Calculated change in volume per atom and distance to the site's neighbours of point defects in crystals that contain sulfur

Calculated values of change in volume per atom and distance to the site's neighbours are tabulated for 10 point defects in crystals that contain sulfur. The method is r2SCAN and the program VASP 6.6.1.

\begin{tabular}{lrrrr}
\hline
crystal & crystal structure & defect & change in volume (\%) & mean distance to neighbours (Å) \\
\hline
ScS & rock salt & 12.5\% Se & 2.1 & 2.7628 \\
BaTaS3 & P6\_3/mmc & 16.7\% Nb & 0.0 & 2.5015 \\
Cd2SeS & P3m1 & 6.25\% Ga & -0.4 & 2.3903 \\
Ag3AsS4 & P-43m & Bi-doped, cell of 32 atoms & 2.6 & 2.5697 \\
CdS & zinc blende & Fe-doped, cell of 32 atoms & -1.6 & 2.3528 \\
TiSn3SeS7 & Cm & Al-doped, cell of 24 atoms & -2.8 & 2.4425 \\
Zn2Cd4Se3S3 & P3m1 & Br-doped, cell of 36 atoms & 2.9 & 2.8607 \\
Zn2Cd2TeS3 & P3m1 & 25\% In & 5.6 & 2.6331 \\
Cd4Hg2SeS5 & P3m1 & Bi-doped, cell of 36 atoms & 2.1 & 2.8060 \\
ZnCu2GeS4 & I-42m & 12.5\% Cl & 3.8 & 2.5393 \\
\hline
\end{tabular}

At 5.6 %, the change in volume per atom of Zn2Cd2TeS3 with 25% In is the largest in the table. That of Al-doped TiSn3SeS7, -2.8 %, is the smallest. Where the distance to the site's neighbours is larger, the change in volume per atom is mostly larger too. The tendency does not hold for Bi-doped Cd4Hg2SeS5 and ZnCu2GeS4 with 12.5% Cl. Although Bi-doped Cd4Hg2SeS5 has the larger distance to the site's neighbours of the two (2.8060 Å, 2.5393 Å), its change in volume per atom of 2.1 % is smaller than the 3.8 % of ZnCu2GeS4 with 12.5% Cl. For the 3 crystals that contain zinc, the mean change in volume per atom is 4.1 %. The remaining crystals give 0.3 %.